VASP was used with PBEsol to calculate the maximum atomic spin moment and gap between filled and empty levels of 6 bismuth-doped crystals. The table gives the results. The crystal structures were relaxed beforehand with PBE.

\begin{tabular}{lrrrr}
\hline
crystal & crystal structure & defect & max. spin moment of an atom (μB) & gap between filled and empty levels (eV) \\
\hline
SrHfO3 & I4/mcm & Bi-doped, cell of 40 atoms & 0.51 & 0.00 \\
KMgF3 & cubic perovskite & Bi-doped, cell of 35 atoms & 0.49 & 0.00 \\
HfO2 & P2\_1/c & Bi-doped, cell of 24 atoms & 0.17 & 0.04 \\
W2MoSeS5 & – & Bi-doped, sheet, cell of 27 atoms & 0.20 & 0.05 \\
HfSi5N8 & Pm & Bi-doped, cell of 42 atoms & 0.19 & 0.14 \\
SiGeS4 & I-4 & Bi-doped, cell of 30 atoms & 0.13 & 0.18 \\
\hline
\end{tabular}

Crystals with a larger gap between filled and empty levels mostly have a smaller maximum atomic spin moment. Bi-doped W2MoSeS5 is an exception. Its gap between filled and empty levels is larger than that of Bi-doped HfO2, 0.05 eV against 0.04 eV. Yet its maximum atomic spin moment is larger, 0.20 μB against 0.17 μB.